Table: density of states near the Fermi level and Fermi velocity of crystals of two elements

For 10 crystals of two elements, the table lists density of states near the Fermi level and Fermi velocity. These are calculated values, obtained with MS2 in GPAW. The structures had already been relaxed with PBEsol before any of these calculations. The mean atomic mass follows from the formula alone and needs no calculation of this kind.

| crystal | structure | DOS within 0.2 eV of the Fermi level (states/eV per atom) | mean atomic mass (u) | mean Fermi velocity (×10⁵ m/s) |
|---|---|---|---|---|
| MnBi | NiAs type | 0.43 | 132.0 | 5.8 |
| CuAu | Pmmn | 0.27 | 130.3 | 10.6 |
| CdTe | rock salt | 0.39 | 120.0 | 5.8 |
| GeSn | P-3m1 | 0.23 | 95.7 | 4.7 |
| MnMo | Cmmm | 0.79 | 75.4 | 5.3 |
| AlAg | NiAs type | 0.31 | 67.4 | 8.9 |
| FeAs | rock salt | 1.16 | 65.4 | 4.2 |
| Fe3Ge | Cu3Au type | 0.53 | 60.0 | 3.0 |
| TiS | NiAs type | 0.50 | 40.0 | 2.8 |
| TiAl3 | I4/mmm | 0.42 | 32.2 | 4.8 |

There is a general tendency for the Fermi velocity to be higher where the mean atomic mass is higher. GeSn has a higher mean atomic mass than AlAg (95.7 u against 67.4 u), but its Fermi velocity, 4.7 ×10⁵ m/s, is lower than that of AlAg, 8.9 ×10⁵ m/s.

Comparing FeAs with TiAl3 turns up another exception. The mean atomic mass of FeAs is higher at 65.4 u, against 32.2 u for TiAl3, whereas its Fermi velocity is lower, at 4.2 ×10⁵ m/s against 4.8 ×10⁵ m/s. Of all the crystals here, CuAu has the highest Fermi velocity (10.6 ×10⁵ m/s) and TiS the lowest (2.8 ×10⁵ m/s). With a mean atomic mass of 132.0 u, MnBi is very close to CuAu at 130.3 u. Their Fermi velocity is another matter, at 5.8 ×10⁵ m/s and 10.6 ×10⁵ m/s respectively.